# Calculation of maximum shift of a host atom and defect formation energy for point defects in crystals that contain iodine

The table lists the maximum shift of a host atom and defect formation energy of 10 point defects in crystals that contain iodine, as calculated at the PBE level with VASP 6.6.1.

| crystal | crystal structure | defect | max. shift of a host atom (Å) | defect formation energy (eV) |
|---|---|---|---|---|
| KTlI2 | P4/mmm | Cu interstitial, cell of 33 atoms | 0.5 | 2.08 |
| CsMnI3 | P6_3/mmc | I vacancy, cell of 29 atoms | 0.4 | 2.33 |
| CsRbICl | P4mm | Rb vacancy, cell of 31 atoms | 0.8 | 4.13 |
| LiIO3 | P6_3 | Li-on-I antisite, cell of 30 atoms | 0.9 | 3.00 |
| CsCu2I3 | Cmcm | I vacancy (4-fold site), cell of 23 atoms | 0.5 | 2.20 |
| Li4IN | R-3m | Li vacancy (6-fold site), cell of 23 atoms | 0.6 | 1.11 |
| CsRbK2I2Br2 | I-4m2 | Cs-on-K antisite (next to 2 Br and 4 I), cell of 32 atoms | 0.2 | −0.07 |
| La2Ir2I | P6_3/mmc | La-on-Ir antisite, cell of 30 atoms | 0.6 | 2.59 |
| LaBiI6 | – | La-on-Bi antisite, sheet, cell of 32 atoms | 0.1 | −4.25 |
| BaSrI2F2 | Imma | Ba-on-Sr antisite, cell of 24 atoms | 0.1 | −0.17 |

Of all entries, the Rb vacancy in CsRbICl has the highest defect formation energy and the La-on-Bi antisite in LaBiI6 the lowest, with 4.13 eV and −4.25 eV respectively. The defect formation energy and the maximum shift of a host atom are found to rise together in most cases. The I vacancy in CsMnI3 goes against this: its defect formation energy is higher than that of the Li vacancy in Li4IN (2.33 eV against 1.11 eV), yet its maximum shift of a host atom is smaller (0.4 Å against 0.6 Å). The energies given are for neutral defects, with atoms taken from or given to the pure elements.